### Calculated band gap and effective electron mass for crystals that contain yttrium

Below are the band gap and effective electron mass for 6 crystals that contain yttrium. All values are my own calculations, done with PBEsol in GPAW. The geometries come from an earlier relaxation with LDA. Band gaps from PBEsol are usually smaller than measured ones.

```
crystal        structure  band gap (eV)  electron mass (mₑ)
YScAl2O6              R3          4.541                0.75
YScInN3             Imm2          1.126                0.38
Y2ScAlGaIn3N8         Cm          1.263                0.37
YScGaN3             Imm2          0.836                0.33
YScAl2N4            P2/m          0.503                0.33
Y6ScInN8            C2/m          0.434                0.26
```

On the whole, the effective electron mass is larger where the band gap is larger. An exception is Y2ScAlGaIn3N8: its band gap is larger than that of YScInN3 (1.263 eV against 1.126 eV), yet its effective electron mass is smaller (0.37 mₑ against 0.38 mₑ). The 3 crystals that contain aluminium have a mean effective electron mass of 0.48 mₑ, the others one of 0.32 mₑ.